For 10 crystals that contain zinc, we calculated minimum direct gaps with GLLB-SC in GPAW. The results are in the table. The structures were relaxed beforehand with PBEsol. Mean atomic masses come from the formulas, not from the calculations.

\begin{tabular}{lrrr}
\hline
crystal & structure & minimum direct gap (eV) & mean atomic mass (u) \\
\hline
Mg2ZnO3 & P-3m1 & 5.70 & 27.0 \\
Mg2ZnO3 & Immm & 5.84 & 27.0 \\
ZnO & P6\_3mc & 2.24 & 40.7 \\
Mg3Zn5SeS7 & P3m1 & 3.12 & 44.0 \\
ZnSnO3 & R-3 & 3.41 & 46.4 \\
Zn2GaAgO4 & P2/m & 1.93 & 46.5 \\
Zn2SeS & R3m & 2.71 & 60.4 \\
Zn3HgSeS3 & P3m1 & 1.91 & 71.5 \\
ZnCd2SeS2 & P3m1 & 1.65 & 72.2 \\
ZnPb4SeS4 & Cm & 2.08 & 110.1 \\
\hline
\end{tabular}

- In minimum direct gap, ZnCd2SeS2 sits at the bottom with 1.65 eV. Mg2ZnO3 (Immm) sits at the top with 5.84 eV.
- Crystals with a larger minimum direct gap mostly have a lower mean atomic mass.
- Compare ZnSnO3 and ZnO. ZnSnO3 has a larger minimum direct gap (3.41 eV, against 2.24 eV for ZnO), but a higher mean atomic mass (46.4 u, against 40.7 u).
- Crystals that contain magnesium (3 of them) average 4.89 eV in minimum direct gap, the rest 2.28 eV.